**Computed Poisson's ratio, entropy at 298 K, Grüneisen parameter and heat capacity at 300 K of crystals of space group Fm-3m**

The table lists the Poisson's ratio, entropy at 298 K, Grüneisen parameter and heat capacity at 300 K of 13 crystals of space group Fm-3m, which we calculate with PET-OMAD-S in UPET.

| crystal | Poisson's ratio | entropy at 298 K (J/(K·mol of atoms)) | Grüneisen parameter at 300 K | isobaric heat capacity at 300 K (J/(K·mol of atoms)) |
|---|---|---|---|---|
| Cs2NaScF6 | 0.272 | 32 | 1.8 | 23.8 |
| Cs2NaInF6 | 0.269 | 34 | 1.6 | 23.8 |
| W3Mo | 0.326 | 33 | 1.8 | 23.8 |
| LaYSn6 | 0.386 | 49 | 1.9 | 25.3 |
| TaV3 | 0.469 | 34 | 1.8 | 24.0 |
| Sc6In2CN | 0.184 | 26 | 1.2 | 21.9 |
| VCr3 | 0.359 | 23 | 1.7 | 22.4 |
| Cu6AuPd | 0.348 | 34 | 2.4 | 24.5 |
| Ba2RuH6 | 0.295 | 17 | 1.4 | 13.4 |
| Sc6InSnB2 | 0.198 | 29 | 1.1 | 22.3 |
| Sc6InSnC2 | 0.170 | 26 | 1.2 | 21.8 |
| VW3 | 0.333 | 31 | 1.6 | 23.5 |
| Ta3Mo | 0.416 | 38 | 1.9 | 24.4 |

The Poisson's ratio reaches its maximum for TaV3 (0.469) and its minimum for Sc6InSnC2 (0.170). A larger Grüneisen parameter tends to go with a higher Poisson's ratio in this set.

An exception is Cu6AuPd, whose Grüneisen parameter of 2.4 is larger than that of TaV3 (1.8), while its Poisson's ratio, 0.348, is lower than that of TaV3, 0.469. Averaged over the 4 crystals that contain indium, the Poisson's ratio comes to 0.205, against 0.356 for the rest.